**Data brief on crystals of space group Pmmm: volume per atom, Poisson's ratio and transverse speed of sound**

I ran PET-OMat-S calculations in UPET 0.3.1 on 10 crystals of space group Pmmm, and the table below collects their volume per atom, Poisson's ratio and transverse speed of sound.

```
crystal     volume per atom (Å³)  Poisson's ratio  transverse speed of sound (km/s)
K3NaH4                    20.888            0.202                               2.8
InCuAgPt                  16.530            0.372                               1.7
FePd3                     14.651            0.320                               2.3
NbCoRhRu                  13.970            0.274                               3.4
Al4NiPt2Ru                13.702            0.345                               2.5
CoNiW2                    13.268            0.330                               2.5
Co2NiPd                   12.110            0.301                               2.9
Mn2Ni5Pd                  11.909            0.291                               3.1
TiTa2NbO8                 11.851            0.294                               3.8
Fe2Co3Ni3                 10.997            0.292                               3.2
```

- The highest Poisson's ratio in the table belongs to InCuAgPt, at 0.372, and the lowest to K3NaH4, at 0.202.
- Where the Poisson's ratio is higher, the transverse speed of sound is usually lower.
- Compare TiTa2NbO8 with K3NaH4: TiTa2NbO8 has the higher Poisson's ratio (0.294 versus 0.202), but a transverse speed of sound (3.8 km/s) that is higher than that of K3NaH4 (2.8 km/s).